**Table of minimum direct gaps for crystals of space group R-3m**

The minimum direct gaps shown here for 11 crystals of space group R-3m come from revTPSS calculations run in VASP. Relaxation of the structures had been done with PBEsol in advance. The column for mean atomic mass is derived from the formula alone.

| crystal | minimum direct gap (eV) | mean atomic mass (u) |
|---|---|---|
| SrCa2P2O8 | 5.72 | 27.52 |
| ZrHfO4 | 3.79 | 55.62 |
| NaInCl4 | 2.69 | 46.60 |
| YAlN2 | 2.08 | 35.98 |
| Na4HgP2 | 1.27 | 50.64 |
| AgBiS2 | 1.19 | 95.24 |
| Ba2PCl | 1.11 | 85.27 |
| InAgO2 | 1.09 | 63.67 |
| AlIn3N4 | 0.84 | 53.43 |
| Pb2TeSe | 0.53 | 155.24 |
| CsAgH2 | 0.51 | 60.70 |

Mean atomic mass and minimum direct gap tend to move in opposite directions here: a larger minimum direct gap mostly comes with a lower mean atomic mass. One exception is AgBiS2: its minimum direct gap is larger than that of AlIn3N4 (1.19 eV against 0.84 eV), yet its mean atomic mass is higher (95.24 u against 53.43 u). Minimum direct gap ranges from 0.51 eV for CsAgH2 to 5.72 eV for SrCa2P2O8.